Computed substitution energy and distance to the site's neighbours of iodine-doped crystals

Here I collect 7 iodine-doped crystals and give their substitution energy and distance to the site's neighbours, each calculated with r2SCAN+D3(BJ)-ATM using the unnamed code.

| crystal | crystal structure | defect | substitution energy (eV) | mean distance to neighbours (Å) |
|---|---|---|---|---|
| ZrSeS | P3m1 | I-doped, cell of 27 atoms | 0.3 | 2.9956 |
| Hf5Te4 | I4/m | I-doped, cell of 27 atoms | 0.9 | 2.9697 |
| ZrTe | WC type | I-doped, cell of 36 atoms | 1.2 | 2.9450 |
| ZrMoS4 | P-6m2 | I-doped, −1.6% biaxial strain in the (0001) plane, cell of 24 atoms | 0.6 | 2.9406 |
| Pt3Te4 | R-3m | I-doped, cell of 28 atoms | 0.5 | 2.7888 |
| MoS2 | R3m | I-doped, cell of 48 atoms | 2.3 | 2.7856 |
| GaCuSeS | Cc | I-doped, +0.75% biaxial strain in the (001) plane, cell of 32 atoms | 2.4 | 2.7364 |

As a tendency, the substitution energy falls as the distance to the site's neighbours rises in this table. The tendency does not hold for I-doped Hf5Te4 and I-doped Pt3Te4. The distance to the site's neighbours of I-doped Hf5Te4 is 2.9697 Å and that of I-doped Pt3Te4 is 2.7888 Å, but the substitution energy of I-doped Hf5Te4, 0.9 eV, is higher than the 0.5 eV of I-doped Pt3Te4. Averaged over the 3 crystals that contain zirconium, the substitution energy is 0.7 eV, compared with 1.5 eV for the remaining crystals. I-doped Pt3Te4 and I-doped MoS2 have nearly the same distance to the site's neighbours, 2.7888 Å and 2.7856 Å, but clearly different substitution energies: 0.5 eV and 2.3 eV.